Calculations with PBE+D3(BJ) in VASP gave the volume per atom and density of the 13 crystals of two elements shown below. The mean atomic mass is not a computed result. It follows from the chemical formula.

```
crystal             volume per atom (Å³)  mean atomic mass (u)  density (g/cm³)
MgS (P6_3mc)                       22.21                  28.2              2.1
MnS (rock salt)                    15.82                  43.5              4.6
AgI (wurtzite)                     34.29                 117.4              5.7
MgH2 (fluorite)                     8.51                   8.8              1.7
Sc2C (P-3m1)                       17.41                  34.0              3.2
BiTe (R-3m)                        32.01                 168.3              8.7
YSe (rock salt)                    23.15                  83.9              6.0
Al2Cu (P4/mmm)                     15.70                  39.2              4.1
HoSe (rock salt)                   23.88                 122.0              8.5
Ni3Si (Cu3Au type)                 10.40                  51.0              8.2
ZnPt (P4/mmm)                      14.09                 130.2             15.3
Zr12C (P1)                         21.46                  85.1              6.6
AgAu3 (Cu3Au type)                 17.10                 174.7             17.0
```

Of all entries, AgAu3 has the highest density, at 17.0 g/cm³. MgH2 has the lowest, at 1.7 g/cm³. The mean atomic mass and the density broadly increase together across the table. An exception is AgI. With a higher mean atomic mass than Ni3Si (117.4 u and 51.0 u), it has the lower density (5.7 g/cm³ and 8.2 g/cm³). Density is the mean atomic mass over the volume per atom. The atoms of AgI are heavier, but its volume per atom, 34.29 Å³, exceeds that of Ni3Si, 10.40 Å³, by enough to make AgI the less dense crystal.